Calculated density of states near the Fermi level, band gap and lattice parameter a for crystals of space group P-31m

SIESTA was used to calculate density of states near the Fermi level, band gap and lattice parameter a at the LDA level for 7 crystals of space group P-31m, and the table reports the values obtained. The mean atomic mass follows from the chemical formula and is therefore not an output of the calculations.

| crystal | mean atomic mass (u) | DOS within 0.2 eV of the Fermi level (states/eV per atom) | band gap (eV) | a (Å) |
|---|---|---|---|---|
| Cr2N | 39.3 | 0.98 | 0.0 | 4.69 |
| W2C | 126.6 | 0.54 | 0.0 | 5.18 |
| V2N | 38.6 | 0.53 | 0.0 | 4.83 |
| W2Ge | 146.8 | 0.50 | 0.0 | 5.53 |
| W2Si | 131.9 | 0.40 | 0.0 | 5.74 |
| Nb2N | 66.6 | 0.38 | 0.0 | 5.24 |
| Ta2N | 125.3 | 0.34 | 0.0 | 5.22 |

On the whole, mean atomic mass follows lattice parameter a. Entries with a larger lattice parameter a mostly show a higher mean atomic mass. Compare Nb2N (lattice parameter a 5.24 Å, mean atomic mass 66.6 u) with W2C (lattice parameter a 5.18 Å, mean atomic mass 126.6 u). Here the crystal with the larger lattice parameter a has the lower mean atomic mass. Averaged over the 3 crystals that contain tungsten, the lattice parameter a is 5.48 Å. Averaged over the rest, it is 5.00 Å.